Crystals of space group I4/mmm: c-axis Drude plasma energy and transverse speed of sound

For 9 crystals of space group I4/mmm, the table gives c-axis Drude plasma energy and transverse speed of sound. Everything in it was computed with PBE in VASP 6.6.1.

| crystal | c-axis Drude plasma energy (eV) | transverse speed of sound (km/s) |
|---|---|---|
| HfTi2C3 | 3.250 | 4.748 |
| Hf2Zn | 3.382 | 2.178 |
| Zr2Zn | 3.607 | 2.289 |
| Ti2Zn | 3.778 | 2.963 |
| HfH2 | 4.036 | 1.752 |
| HfAl3 | 4.584 | 3.616 |
| Hf2TaC3 | 5.719 | 3.950 |
| NbMo2 | 6.725 | 3.200 |
| Sn | 10.575 | 1.008 |

Comparing the c-axis Drude plasma energy with the transverse speed of sound across the table, there is no clear pattern. Down one group of the periodic table, Ti2Zn 2.963 km/s, Zr2Zn 2.289 km/s, Hf2Zn 2.178 km/s, the transverse speed of sound drops at each step.